## Calculated effective hole mass and band gap of crystals that contain tellurium

Below are 6 crystals that contain tellurium with their effective hole mass and band gap. All values were calculated with r2SCAN+D3(BJ)+SOC using the unnamed code.

```
crystal           hole mass (mₑ)  band gap (eV)
In4TeSeS2 (P3m1)           0.283          0.320
Ga4TeSeS2 (P3m1)           0.245          0.548
Al4TeSeS2 (P3m1)           0.290          0.540
ScSiTe3 (P-31m)            0.276          0.585
MgZnTeSe (Cc)              0.393          2.280
Zn2TeSe (I-42d)            0.260          1.632
```

Knowing the band gap of a crystal in this table says little about its effective hole mass. Of all entries, MgZnTeSe has the largest effective hole mass, at 0.393 mₑ, and Ga4TeSeS2 the smallest, at 0.245 mₑ.